Calculated values of ionisation energy, minimum direct gap and electron affinity for films that contain arsenic

This table holds calculated values, not measured ones: the ionisation energy, minimum direct gap and electron affinity of 6 films that contain arsenic, obtained with PBE0 in the unnamed plane-wave code. All structures come from an earlier relaxation with PBE.

```
crystal,crystal structure,film,ionisation energy (eV),minimum direct gap (eV),electron affinity (eV)
Ga5As2P3(11-20),R3m,4.0 Å,6.248,3.33,3.103
Ga2InAs2P(11-20),P3m1,4.1 Å,6.093,3.15,3.101
InAs(110),zinc blende,4.4 Å,5.843,2.82,3.043
Al2Ga3SbAs4(010),Imm2,8.3 Å,5.579,2.28,3.453
Al2Ga2SbAs3(11-20),R3m,10.4 Å,5.621,2.20,3.779
Ga4SbAsP2(11-20),R3m,10.2 Å,5.538,2.10,3.640
```

As a tendency, the ionisation energy and the minimum direct gap rise together in this table. The tendency does not hold for Al2Ga2SbAs3(11-20) and Al2Ga3SbAs4(010). The ionisation energy of Al2Ga2SbAs3(11-20) is 5.621 eV and that of Al2Ga3SbAs4(010) is 5.579 eV, but the minimum direct gap of Al2Ga2SbAs3(11-20), 2.20 eV, is smaller than the 2.28 eV of Al2Ga3SbAs4(010). The mean minimum direct gap is 2.19 eV for the 3 crystals that contain antimony and 3.10 eV for all other crystals here.